**Crystals of space group P-6m2 that contain selenium compared by density, lattice parameter a and elastic constant C13**

Here we compare 6 crystals of space group P-6m2 that contain selenium. We calculate their density, lattice parameter a and elastic constant C13 with PET-OMat-S, using UPET. The formula gives the mean atomic mass directly, independent of the calculations.

```
crystal   density (g/cm³)  a (Å)  C13 (GPa)  mean atomic mass (u)
Ti6SeS5             4.803  3.260     104.94                    44
Y2Se2S              4.060  4.379      12.74                    74
Ca3Te2Se            4.061  4.351      20.87                    76
Cu4Te3Se            7.470  4.131      62.33                    89
Sr3Te2Se            4.590  4.574      18.95                   100
Ba3Te2Se            4.900  4.837      17.33                   124
```

On the whole, the crystals with the larger lattice parameter a have the lower elastic constant C13. Compare Sr3Te2Se and Y2Se2S. The lattice parameter a of Sr3Te2Se is larger, 4.574 Å against 4.379 Å, but its elastic constant C13 is higher: 18.95 GPa against 12.74 GPa.